Table of maximum zone-centre phonon frequency without LO shift, effective electron mass and minimum optical phonon frequency for crystals of space group Cm that contain oxygen

Calculations with PBE in VASP 6.6.1 yield the maximum zone-centre phonon frequency without LO shift, effective electron mass and minimum optical phonon frequency of the 6 crystals of space group Cm that contain oxygen in the table.

```
crystal,"max. phonon at Γ, no LO shift (cm⁻¹)",electron mass (mₑ),min. optical phonon at Γ (cm⁻¹)
Mg2Zn3O5,562.15,0.24,104.6
ScAlGa2O6,736.53,0.35,93.1
HfIn2GeO7,914.59,0.37,79.2
Zn3CdO4,507.19,0.08,63.8
AlInO3,746.20,0.26,40.4
Sc2GeSnO7,903.28,0.52,29.6
```

No crystal in the table exceeds the effective electron mass of Sc2GeSnO7 (0.52 mₑ), and none falls below that of Zn3CdO4 (0.08 mₑ). Where the effective electron mass is larger, the maximum zone-centre phonon frequency without LO shift is mostly higher too. An exception is ScAlGa2O6: its effective electron mass is larger than that of AlInO3 (0.35 mₑ against 0.26 mₑ), yet its maximum zone-centre phonon frequency without LO shift is lower (736.53 cm⁻¹ against 746.20 cm⁻¹).